# Crystals with the Heusler structure: Fermi velocity and Drude plasma energy

The Fermi velocity and Drude plasma energy given here for 9 crystals with the Heusler structure are computed values. They come from PBEsol calculations carried out with the unnamed code.

| crystal | mean Fermi velocity (×10⁵ m/s) | Drude plasma energy (eV) |
|---|---|---|
| Al2RhRu | 7.9 | 6.301 |
| HfAlNi2 | 3.8 | 4.717 |
| TiAlRu2 | 3.4 | 4.879 |
| Al2CoAg | 5.4 | 6.013 |
| HfInCu2 | 7.3 | 5.494 |
| VAlNi2 | 2.3 | 3.552 |
| ZrNbMo2 | 5.6 | 8.216 |
| MgScAu2 | 7.4 | 6.527 |
| TaAlNi2 | 3.5 | 4.096 |

There is a tendency for Fermi velocity and Drude plasma energy to move in the same direction. Crystals with a higher Fermi velocity mostly show a higher Drude plasma energy. Compare Al2RhRu with ZrNbMo2. The Fermi velocity is 7.9 ×10⁵ m/s for Al2RhRu and 5.6 ×10⁵ m/s for ZrNbMo2. The Drude plasma energy, however, is 6.301 eV for Al2RhRu and 8.216 eV for ZrNbMo2, so that of Al2RhRu is lower.